## A worked example: mean nearest-neighbour distance and refractive index in crystals that contain nitrogen

We calculated the mean nearest-neighbour distance and refractive index of 19 crystals that contain nitrogen with r2SCAN+D4, running the calculations in the unnamed plane-wave code. The table gathers the results.

| crystal | mean nearest-neighbour distance (Å) | long-wavelength refractive index |
|---|---|---|
| SiC2N4 (Pn-3m) | 1.267 | 1.573 |
| HgH4C3NF2 (P-1) | 1.430 | 1.761 |
| CuBC4N4 (P-43m) | 1.271 | 1.772 |
| HgH4C3I2N (P-1) | 1.559 | 1.924 |
| AlN (wurtzite) | 1.883 | 2.047 |
| AlN (P6_3/mmc) | 1.897 | 2.070 |
| MgBe2N2 (P-3m1) | 1.845 | 2.087 |
| BN (wurtzite) | 1.558 | 2.111 |
| Al4CN2O (I-42m) | 1.902 | 2.148 |
| Li3N (P6/mmm) | 2.001 | 2.261 |
| Mg3N2 (R-3c) | 2.083 | 2.317 |
| GaN (wurtzite) | 1.939 | 2.319 |
| GaN (zinc blende) | 1.941 | 2.336 |
| InAlN2 (P-4m2) | 1.970 | 2.372 |
| CaMg5N4 (C2) | 2.104 | 2.374 |
| Ga4CN2O (I-42m) | 1.946 | 2.396 |
| GaN (P6_3/mmc) | 1.902 | 2.426 |
| Ca2MgN2 (Cc) | 2.180 | 2.443 |
| Ca3N2 (R-3c) | 2.395 | 2.446 |

Start by finding the ends of the range. Ca3N2 has the highest refractive index in the table, 2.446, and SiC2N4 has the lowest refractive index, 1.573. There is a tendency here, though not a strict law. A larger mean nearest-neighbour distance generally goes with a higher refractive index. Not every pair follows this rule. Mg3N2 has a larger mean nearest-neighbour distance than GaN (P6_3/mmc) (2.083 Å against 1.902 Å), yet its refractive index is lower: 2.317 against 2.426. In BN 2.111, AlN (wurtzite) 2.047, GaN (wurtzite) 2.319, a single element moves down its group at each step, yet the refractive index goes up at some steps and down at others.